Table of effective electron mass, formation energy and volume per atom for crystals of space group Cm

The table lists the effective electron mass, formation energy and volume per atom of 10 crystals of space group Cm, as calculated with PBEsol in VASP. Calculations of this kind do not establish that every one of these crystals can be made. Some of them exist only on paper.

```
crystal      electron mass (mₑ)  formation energy (eV/atom)  volume per atom (Å³)
Al3B3AsN5                   0.5                      −0.714                  10.5
ScInBN3                     0.4                      −0.666                  11.3
MgAl4SnN6                   0.3                      −1.150                  11.5
YAl2GaN4                    0.2                      −1.140                  12.4
Y3Sc2Ga3N8                  0.6                      −1.250                  12.5
Ta3BiN4O4                   1.3                      −1.399                  14.2
Li4Nb4S7O                   0.8                      −1.475                  14.7
Zn4TeSe3                    0.1                      −0.576                  23.8
Cd2Bi2S4IBr                 0.3                      −0.589                  25.2
Ca4I5Br3                    0.6                      −1.929                  37.1
```

Where the formation energy is higher, the effective electron mass is usually smaller. An exception is seen for Al3B3AsN5 and MgAl4SnN6: Al3B3AsN5 has the higher formation energy of the two (−0.714 eV/atom against −1.150 eV/atom), yet its effective electron mass is larger (0.5 mₑ against 0.3 mₑ).